The following table contains calculated maximum atomic spin moment and gap between filled and empty levels for 8 point defects in crystals that contain oxygen. All calculations used PBE+D3 and were run in Quantum ESPRESSO. Prior to these calculations, the geometries were optimised with PBEsol.

```
crystal	crystal structure	defect	max. spin moment of an atom (μB)	gap between filled and empty levels (eV)
Si2N2O	Cmc2_1	Si vacancy, cell of 29 atoms	0.573	0.2
SiO2	P3_121	16.7% Sb	0.191	0.3
MgZnAl4O8	F-43m	Al vacancy, cell of 27 atoms	0.401	0.0
CaSO4	Cmcm	S vacancy, cell of 35 atoms	1.339	1.5
Sn3PbO8	Cmmm	Sn vacancy (site 1 of 2), cell of 23 atoms	0.592	0.0
Al3NO3	R-3m	N vacancy, cell of 55 atoms	0.088	0.4
SnO2	P4_2/mnm	F interstitial, cell of 25 atoms	0.337	0.6
Al2O3	R-3	6.25% Ge	0.238	0.1
```

The data do not reveal any clear connection between the maximum atomic spin moment and the gap between filled and empty levels.